**Table of maximum atomic spin moment, density and volume per atom for crystals of four elements**

Below are 14 crystals of four elements with their maximum atomic spin moment, density and volume per atom. The values come from PBE calculations in VASP.

| crystal | structure | max. spin moment of an atom (μB) | density (g/cm³) | volume per atom (Å³) |
|---|---|---|---|---|
| LiGdSO | P4/nmm | 6.77 | 5.43 | 16.222 |
| NaLiFe2O4 | P2/m | 3.84 | 4.46 | 9.563 |
| Ba2FeMoO6 | Fm-3m | 3.71 | 6.39 | 13.567 |
| MnFePdPt | Pmmm | 3.69 | 11.85 | 14.440 |
| Mn2CoAuP2 | Pmn2_1 | 3.49 | 8.58 | 13.803 |
| AlFeAsN | P3m1 | 3.19 | 4.52 | 15.784 |
| FeCu2SnS4 | I-42m | 3.13 | 4.44 | 20.092 |
| YFeBiO | P4/nmm | 2.67 | 7.83 | 19.599 |
| Fe2PdPtB2 | Fmm2 | 2.39 | 11.04 | 10.902 |
| Sr2ScRuO6 | R-3 | 1.91 | 5.33 | 13.007 |
| V2SeI2O | P4mm | 1.51 | 5.05 | 24.708 |
| BaV2PbSe6 | P-6m2 | 1.08 | 6.18 | 24.722 |
| HfTi2WO8 | P-4m2 | 0.57 | 6.43 | 12.604 |
| Co2Cu2SbAs | P4mm | 0.24 | 8.39 | 14.571 |

At 11.85 g/cm³, the density of MnFePdPt is the highest in the table. That of FeCu2SnS4, 4.44 g/cm³, is the lowest. In this table the density and the volume per atom show no clear relation.

Density is the mean atomic mass divided by the volume per atom. With mass in u and volume in Å³, multiplying by 1.6605 gives g/cm³. A similar density need not mean a similar volume per atom: NaLiFe2O4 and FeCu2SnS4 have densities of 4.46 g/cm³ and 4.44 g/cm³ but volumes per atom of 9.563 Å³ and 20.092 Å³.